### Crystals that contain sulfur: volume per atom and density from calculation

Using UPET at the PET-MAD-S 1.6 level, the volume per atom and density were worked out for 12 crystals that contain sulfur, as the table shows. The mean atomic mass in the table was not a result of the calculations. It followed directly from the chemical formula. The calculations left open whether all of these crystals could be made. A few existed only as predictions on paper.

| crystal | structure | mean atomic mass (u) | volume per atom (Å³) | density (g/cm³) |
|---|---|---|---|---|
| CdHg3Te3S | R3m | 141.1 | 32.9 | 7.120 |
| Pb3SeS2 | P-3m1 | 127.4 | 27.7 | 7.647 |
| Cs2HgS2 | Pbam | 106.1 | 37.4 | 4.705 |
| MgCu3Se2S2 | P3m1 | 54.6 | 19.9 | 4.553 |
| MgCd2SeS2 | I-4m2 | 65.4 | 25.5 | 4.259 |
| Zn2Hg2Te2SeS | Pm | 112.3 | 27.9 | 6.676 |
| Cd5SeS4 | I-4m2 | 76.9 | 26.0 | 4.910 |
| AgBiS2 | R-3m | 95.2 | 22.3 | 7.098 |
| RuCS | Pmn2_1 | 48.4 | 11.8 | 6.800 |
| Sn4Se3S | Pm-3m | 93.0 | 26.8 | 5.765 |
| Cd4TeSe2S | Cm | 95.9 | 29.4 | 5.419 |
| AlCuSeS | Pmm2 | 50.4 | 19.9 | 4.212 |

The volume per atom ranged from 11.8 Å³ for RuCS to 37.4 Å³ for Cs2HgS2. Broadly, the crystals with the higher mean atomic masses were also those with the larger volumes per atom. One exception was Pb3SeS2 compared with Cs2HgS2. Its mean atomic mass was higher, at 127.4 u versus 106.1 u, but its volume per atom, at 27.7 Å³, was smaller than the 37.4 Å³ of Cs2HgS2. The 3 crystals that contain mercury had a mean volume per atom of 32.7 Å³, the rest one of 23.3 Å³.